Computed bulk modulus and shear modulus for crystals that contain titanium

Calculations with PET-OMAD-S, carried out in UPET, provided the bulk modulus and shear modulus of the 10 crystals that contain titanium given in the table.

| crystal | bulk modulus (GPa) | shear modulus (GPa) |
|---|---|---|
| TiWSi2 (P-6m2) | 175 | 72.6 |
| Hf2TiNb3N6 (P3m1) | 278 | 149.9 |
| TiMo2 (I4/mmm) | 191 | 65.1 |
| TiWC (P3m1) | 229 | 103.5 |
| TiAl3WSn (Fdd2) | 91 | 47.2 |
| ZrTi3O8 (C222) | 184 | 46.1 |
| Ti2NbVPdSi3 (Pmmm) | 165 | 62.1 |
| TiTa2NbC4 (I-4m2) | 281 | 159.0 |
| ZrTi2W3N6 (P3m1) | 310 | 195.8 |
| Ti3CN2 (C2/c) | 272 | 184.6 |

The bulk moduli and shear moduli in the table are broadly correlated: crystals with a higher bulk modulus mostly show a higher shear modulus. An exception to this trend is ZrTi3O8: its bulk modulus is higher than that of Ti2NbVPdSi3 (184 GPa vs 165 GPa), yet its shear modulus is lower (46.1 GPa vs 62.1 GPa). When the crystals are divided according to whether they contain nitrogen, the mean bulk modulus is 287 GPa for the 3 that do and 188 GPa for those that do not. The bulk modulus ranges from 91 GPa for TiAl3WSn to 310 GPa for ZrTi2W3N6.